Crystals of space group P3m1: mean nearest-neighbour distance and formation energy

Calculations with rev-vdW-DF2 in VASP gave mean nearest-neighbour distance and formation energy for 12 crystals of space group P3m1. The results are listed below. The mean atomic mass is not a calculated result. It follows from the formula.

```
crystal      mean nearest-neighbour distance (Å)  mean atomic mass (u)  formation energy (eV/atom)
PbIBr                                       3.13                   138                       -1.04
PbI2                                        3.25                   154                       -0.94
Al2Ge2Se2S3                                 2.57                    50                       -0.67
AlSiPS                                      2.30                    30                       -0.58
Mo2Sn2SeS7                                  2.52                    61                       -0.50
PtSeO                                       2.30                    97                       -0.38
Ge2BiSbS5                                   2.71                    71                       -0.38
Pt3Te2Se2S2                                 2.55                   118                       -0.35
CuReSe2S2                                   2.41                    79                       -0.04
Zr2Si6Ge3C5                                 2.06                    39                        0.05
Si2Ge2SnC                                   2.24                    55                        0.30
Ta3Ge2Sn3C4                                 2.21                    91                        0.49
```

Sorted by formation energy, the crystals show a mostly falling mean nearest-neighbour distance. A crystal with a higher formation energy usually has a smaller mean nearest-neighbour distance. Pt3Te2Se2S2 does not follow this. Its formation energy is higher than that of AlSiPS, -0.35 eV/atom against -0.58 eV/atom. Yet its mean nearest-neighbour distance is larger: 2.55 Å against 2.30 Å. PbI2 has the largest mean nearest-neighbour distance in the table, 3.25 Å. The smallest mean nearest-neighbour distance belongs to Zr2Si6Ge3C5, with 2.06 Å.